# Results for crystals that contain sulfur: Debye temperature and mean nearest-neighbour distance

This table holds calculated Debye temperature and mean nearest-neighbour distance for 12 crystals that contain sulfur. The calculations used LDA and were run in CP2K 2026.2. The mean atomic mass is not a calculated result. It follows from the formula.

| crystal | structure | mean atomic mass (u) | elastic Debye temperature (K) | mean nearest-neighbour distance (Å) |
|---|---|---|---|---|
| CdPb2Te2S | P-3m1 | 135.7 | 190.84 | 2.95 |
| In4SeS3 | Pm-3m | 79.3 | 204.59 | 2.80 |
| CdPbSeS | R3m | 107.7 | 198.31 | 2.79 |
| Ge3Te2S | I4/mmm | 84.2 | 312.98 | 2.74 |
| Cd2TeS | P-4m2 | 96.1 | 185.12 | 2.60 |
| Hg2TeS | R3m | 140.2 | 140.94 | 2.59 |
| Hg5Se2S3 | I-4m2 | 125.7 | 156.79 | 2.56 |
| ScS | rock salt | 38.5 | 540.06 | 2.55 |
| Cd2HgSeS2 | P3m1 | 94.8 | 187.30 | 2.53 |
| GeSnS2 | Pm | 63.9 | 281.50 | 2.46 |
| CdCoSb2S2 | Pm | 79.8 | 285.06 | 2.40 |
| Zn2CdSeS2 | I-4m2 | 64.4 | 283.38 | 2.37 |

Crystals with a higher mean atomic mass mostly have a lower Debye temperature. The tendency does not hold for Ge3Te2S and GeSnS2. Here Ge3Te2S has the higher mean atomic mass, 84.2 u against 63.9 u, but a higher Debye temperature, 312.98 K against 281.50 K. For ScS the Debye temperature is 540.06 K, the highest value here. For Hg2TeS it is 140.94 K, the lowest value.